# Table of band gap, electron affinity and ionisation energy, films that contain yttrium

The table lists 13 films that contain yttrium with their band gap, electron affinity and ionisation energy, calculated with PBE0@PBE in GPAW 26.7.0. Prior to these calculations, all structures had been relaxed with PBEsol.

| crystal | crystal structure | film | band gap (eV) | electron affinity (eV) | ionisation energy (eV) |
|---|---|---|---|---|---|
| RbYCdAs2(010) | Cmc2_1 | 15.0 Å | 1.615 | 2.5 | 4.159 |
| YN(001) | – | 15 Å, Y at the surface | 1.855 | 2.4 | 4.298 |
| Y2O3(0001) | R-3c | 5.0 Å | 4.185 | 0.8 | 4.944 |
| YIn2N3(010) | Immm | 7.2 Å | 1.929 | 3.1 | 5.010 |
| YAlN2(11-20) | P3m1 | 6.9 Å | 3.577 | 1.5 | 5.088 |
| Y3P3Se2O10(100) | – | 10 Å, Se at the surface | 3.726 | 1.8 | 5.550 |
| Y2Si3N4O3(100) | P-42_1m | 7.6 Å | 3.378 | 2.2 | 5.612 |
| LaYO3(010) | P2_1/m | 3.8 Å | 5.301 | 0.9 | 6.198 |
| Y3P3S2O10(100) | – | 10 Å, S at the surface | 4.804 | 1.8 | 6.602 |
| Y2Si2O7(110) | C2/m | 5.4 Å | 6.218 | 1.6 | 7.851 |
| YNbO4(001) | P2/c | 10.5 Å | 6.252 | 2.5 | 8.784 |
| YTaO4(010) | P2/c | 16.3 Å | 6.745 | 2.5 | 9.229 |
| YF3(10-10) | P-3m1 | 6.8 Å | 10.120 | 1.0 | 11.131 |

The largest band gap in the table is found for YF3(10-10) (10.120 eV), the smallest for RbYCdAs2(010) (1.615 eV). A tendency is seen for the ionisation energy to be higher in crystals whose band gap is larger. Against the tendency, the ionisation energy of Y2O3(0001) is lower than that of Y2Si3N4O3(100) (4.944 eV against 5.612 eV), although Y2O3(0001) has the larger band gap (4.185 eV against 3.378 eV). The 4 crystals that contain nitrogen have a mean band gap of 2.685 eV, the others one of 5.441 eV.